Maximum atomic spin moment and maximum gap near the Fermi level for a set of point defects in crystals that contain oxygen

For this exercise I calculated the maximum atomic spin moment and maximum gap near the Fermi level of 15 point defects in crystals that contain oxygen with BLYP, running SIESTA, and collected the results in the table below. Before these calculations, I relaxed the crystal structures with a different method, PBEsol.

| crystal | crystal structure | defect | max. spin moment of an atom (μB) | max. gap near the Fermi level (eV) |
|---|---|---|---|---|
| Zr3GeO8 | I-42m | In-doped, cell of 24 atoms | 0.1 | 3.784 |
| LiAlO2 | P4_12_12 | Al interstitial, cell of 33 atoms | 0.2 | 1.849 |
| Mg2SiO4 | spinel | In-doped, cell of 28 atoms | 0.2 | 3.884 |
| GaCuW2O8 | P2 | N-doped, cell of 24 atoms | 0.4 | 0.994 |
| LiTi2InO6 | R3 | In vacancy, cell of 39 atoms | 0.4 | 3.034 |
| AlGa2InO6 | R3 | Ga vacancy (site 1 of 2), cell of 39 atoms | 0.4 | 2.651 |
| NaRhO2 | R-3m | Pt-doped, +0.75% biaxial strain in the (0001) plane, cell of 28 atoms | 0.5 | 1.086 |
| TaNbO5 | Pmc2_1 | Ru-doped, cell of 28 atoms | 0.6 | 0.772 |
| Ba3HfTi2O9 | Cmm2 | P-doped, cell of 30 atoms | 0.6 | 1.184 |
| SnSiO4 | P2_1 | P-doped, cell of 24 atoms | 0.7 | 1.119 |
| Ba3ZrSn2O9 | P4/mmm | N-doped, cell of 30 atoms | 0.8 | 0.205 |
| GeNi2O4 | spinel | Ga-doped, cell of 28 atoms | 1.5 | 0.513 |
| HfTiNi2O6 | R3 | Au-doped, cell of 40 atoms | 1.5 | 0.361 |
| BaMnO3 | P6_3/mmc | Ba vacancy (site 2 of 2), cell of 39 atoms | 2.6 | 0.272 |
| MnCr2O4 | I4_1md | O vacancy (site 2 of 2), cell of 27 atoms | 4.4 | 0.894 |

The largest maximum atomic spin moment in the table belongs to the O vacancy in MnCr2O4 (4.4 μB), the smallest to In-doped Zr3GeO8 (0.1 μB). I see a tendency for maximum atomic spin moment and maximum gap near the Fermi level to move in opposite directions, with some exceptions. Not every pair fits. The maximum gap near the Fermi level of the O vacancy in MnCr2O4 is larger than that of N-doped Ba3ZrSn2O9 (0.894 eV against 0.205 eV), although the maximum atomic spin moment of the O vacancy in MnCr2O4 is larger (4.4 μB against 0.8 μB).